**Calculated values for films that contain silicon, density of states near the Fermi level and work function**

The following table gives calculated density of states near the Fermi level and work function for 12 films that contain silicon. The calculations used RPBE and were carried out in SIESTA. The structures used here were first relaxed with PBEsol. The tabulated values were then calculated on those fixed structures.

\begin{tabular}{lrrrr}
\hline
crystal & crystal structure & film & DOS within 0.2 eV of the Fermi level (states/eV per atom) & work function (eV) \\
\hline
CoRuSi2(110) & P4/mmm & 4.1 Å & 0.733 & 4.71 \\
W3Si4As2(001) & – & 12 Å, As at the surface & 0.684 & 4.68 \\
PdPtSi2(010) & Pmc2\_1 & 6.0 Å & 0.494 & 4.58 \\
WMoSi4(100) & C2/m & 11.7 Å & 0.384 & 4.35 \\
CoAuSiGe(100) & Pmn2\_1 & 3.6 Å & 0.725 & 4.34 \\
W2MoSi6(100) & C2/m & 11.7 Å & 0.429 & 4.33 \\
NiSi(001) & Pnma & 11.0 Å & 0.371 & 4.14 \\
ZrHfCo4Si4(010) & C2/m & 5.5 Å & 0.999 & 4.12 \\
VSi2(0001) & P6\_222 & 4.2 Å & 0.787 & 4.06 \\
Ta2NbSi6(001) & C222 & 19.7 Å & 0.565 & 3.89 \\
CaSi2(11-20) & R-3m & 7.7 Å & 0.303 & 3.16 \\
Zr2Si(101) & I4/mcm & 8.2 Å & 0.840 & 2.78 \\
\hline
\end{tabular}

The density of states near the Fermi level spans a range from 0.303 states/eV per atom for CaSi2(11-20) up to 0.999 states/eV per atom for ZrHfCo4Si4(010). No clear trend links work function to density of states near the Fermi level in this set of crystals.

Group the rows into the 3 crystals that contain cobalt and the rest. The first group has a mean density of states near the Fermi level of 0.819 states/eV per atom, the second a mean of 0.540 states/eV per atom. Compare CoAuSiGe(100) (work function 4.34 eV) with W2MoSi6(100) (work function 4.33 eV). The work function is nearly the same, yet the density of states near the Fermi level is 0.725 states/eV per atom in one case and 0.429 states/eV per atom in the other.